The band gap and surface energy of 11 films that contain arsenic were determined by PBEsol calculations in VASP and are presented below.

```json
[
  {"crystal": "Al6SbAs5(10-10)", "crystal structure": "P31m", "film": "18.3 Å", "band gap (eV)": 1.231, "surface energy (J/m²)": 0.7},
  {"crystal": "AgAsO2(001)", "crystal structure": "C2", "film": "6.3 Å", "band gap (eV)": 2.226, "surface energy (J/m²)": 0.3},
  {"crystal": "Ga2InSb2As(100)", "crystal structure": "I-4m2", "film": "8.3 Å", "band gap (eV)": 0.000, "surface energy (J/m²)": 0.4},
  {"crystal": "BiAs(100)", "crystal structure": "C2/m", "film": "14.4 Å", "band gap (eV)": 0.000, "surface energy (J/m²)": 0.3},
  {"crystal": "In3Sb2As(100)", "crystal structure": "I-4m2", "film": "9.1 Å", "band gap (eV)": 0.604, "surface energy (J/m²)": 0.5},
  {"crystal": "In2WMoAs2(100)", "crystal structure": "C2/m", "film": "4.7 Å", "band gap (eV)": 0.000, "surface energy (J/m²)": 0.9},
  {"crystal": "In5SbAs4(100)", "crystal structure": "I-4m2", "film": "4.4 Å", "band gap (eV)": 1.096, "surface energy (J/m²)": 0.4},
  {"crystal": "Ga2In3Sb2As3(11-20)", "crystal structure": "R3m", "film": "8.6 Å", "band gap (eV)": 0.807, "surface energy (J/m²)": 0.5},
  {"crystal": "GaAs(110)", "crystal structure": "zinc blende", "film": "10.0 Å", "band gap (eV)": 0.674, "surface energy (J/m²)": 0.7},
  {"crystal": "B2SbAs(11-20)", "crystal structure": "R3m", "film": "7.1 Å", "band gap (eV)": 0.259, "surface energy (J/m²)": 1.4},
  {"crystal": "Al2GaAs3(100)", "crystal structure": "I-4m2", "film": "4.0 Å", "band gap (eV)": 1.726, "surface energy (J/m²)": 0.6}
]
```

No consistent trend connects the surface energy with the band gap in the present data.